## Computed gap between filled and empty levels and maximum atomic spin moment of point defects in crystals that contain oxygen

Below are 9 point defects in crystals that contain oxygen. Their gap between filled and empty levels and maximum atomic spin moment come from PBEsol calculations carried out in GPAW 26.7.0. The structures used here had first been relaxed with r2SCAN.

```
crystal    crystal structure                                      defect  gap between filled and empty levels (eV)  max. spin moment of an atom (μB)
TiO2                  P6_222                                    5.56% Br                                      0.00                              0.24
CaZn3O4                 Amm2                                       25% N                                      0.00                              0.29
SiO2                  P6_322                  Fe-doped, cell of 36 atoms                                      0.00                              3.11
ZrHf3O8                P-4m2                                    16.7% Ta                                      0.00                              0.64
Li3BiO4                 P2/c                                     4.17% F                                      0.04                              0.16
BaSnO3      cubic perovskite                                      25% Au                                      0.15                              0.44
ZrHfTi2O8                 Pm                   N-doped, cell of 24 atoms                                      0.37                              0.28
BeO                 wurtzite  middle pair of P dopants, cell of 32 atoms                                      0.41                              0.28
Na2SeO4                 Fddd                Se vacancy, cell of 27 atoms                                      1.88                              0.91
```

Knowing the maximum atomic spin moment of a crystal in this table says little about its gap between filled and empty levels.